Below are 10 crystals of three elements. Their volume per atom and density were computed at the PBE level with VASP. The calculations do not produce the mean atomic mass. That value is fixed by the composition of each crystal.

```
crystal            volume per atom (Å³)  density (g/cm³)  mean atomic mass (u)
HfGa2As2 (P4/mmm)                  20.1            7.710                 93.56
La5PdBr2 (P6/mmm)                  28.8            6.917                120.10
HoAuF4 (I4mm)                      17.9            6.786                 72.98
GaBiSe4 (P2/m)                     27.9            5.902                 99.10
LiNbBr2 (P4/mmm)                   22.2            4.864                 64.91
Sc3PdRu (Pm-3m)                    23.7            4.799                 68.47
Li3Ga2Sb3 (Pm-3m)                  22.8            4.793                 65.69
Sc4GeSe (I4/mmm)                   28.4            3.227                 55.24
Ca2BeCl6 (Fm-3m)                   21.2            2.628                 33.54
Mg5ZnS6 (P31m)                     22.5            2.329                 31.61
```

Look at the column for the volume per atom. Its largest entry, 28.8 Å³, is that of La5PdBr2. Its smallest entry, 17.9 Å³, is that of HoAuF4. Plotting the mean atomic mass against the volume per atom would give a scattered picture. In this table the two show no clear connection. Compare La5PdBr2 and Sc4GeSe. Their volumes per atom are nearly equal, 28.8 Å³ and 28.4 Å³. Their mean atomic masses differ clearly, 120.10 u against 55.24 u.